The distance to the site's neighbours and change in volume per atom of 15 point defects in crystals that contain arsenic were calculated with PBE in Quantum ESPRESSO 7.5 and are gathered in the table that follows.

| crystal | crystal structure | defect | mean distance to neighbours (Å) | change in volume (%) |
|---|---|---|---|---|
| AlAs | zinc blende | C-doped, cell of 32 atoms | 2.0104 | -4.15 |
| GaIn5As4P2 | Cm | Zn-doped, cell of 24 atoms | 2.4553 | -2.55 |
| FeAs2 | Pnnm | 12.5% P | 2.3373 | -2.11 |
| AlIn4As3P2 | R3m | 25% Cd | 2.6009 | -0.69 |
| In2AsN | Pmn2_1 | 12.5% S, +2.4% biaxial strain in the (001) plane | 2.6674 | -0.25 |
| Cd2AsCl | P3m1 | 5.56% Cu, −1.2% biaxial strain in the (0001) plane | 2.3474 | 0.04 |
| Ga2In3As2P3 | Cm | Ge-doped, cell of 30 atoms | 2.5604 | 0.72 |
| InAs | I-4m2 | 25% Cd, −3% biaxial strain in the (001) plane | 2.6457 | 0.85 |
| GaIn3As4 | P-43m | Ge-doped, cell of 32 atoms | 2.5659 | 0.88 |
| Ga4AsP3 | P3m1 | Se-doped, cell of 32 atoms | 2.5680 | 1.04 |
| Nb3AsP2 | C2 | 25% Si | 2.6012 | 1.13 |
| NbAs | I4_1md | 10% Zr | 2.6883 | 1.44 |
| KCu4As2 | R-3m | Sn-doped, cell of 28 atoms | 2.7423 | 2.27 |
| In4AsN3 | P-43m | P-doped, cell of 32 atoms | 2.5685 | 3.03 |
| In2AsP | P2_13 | 25% Te | 2.9780 | 5.96 |

No crystal here exceeds In2AsP with 25% Te in change in volume per atom, and none falls below C-doped AlAs, whose value of -4.15 % compares with 5.96 % for In2AsP with 25% Te. Crystals with a larger change in volume per atom tend to have a larger distance to the site's neighbours as well, though the trend is not strict. Not every pair follows it, however. For Se-doped Ga4AsP3 the change in volume per atom is 1.04 % and for In2AsN with 12.5% S it is -0.25 %, so Se-doped Ga4AsP3 has the larger change in volume per atom, but its distance to the site's neighbours of 2.5680 Å is smaller than the 2.6674 Å found for In2AsN with 12.5% S.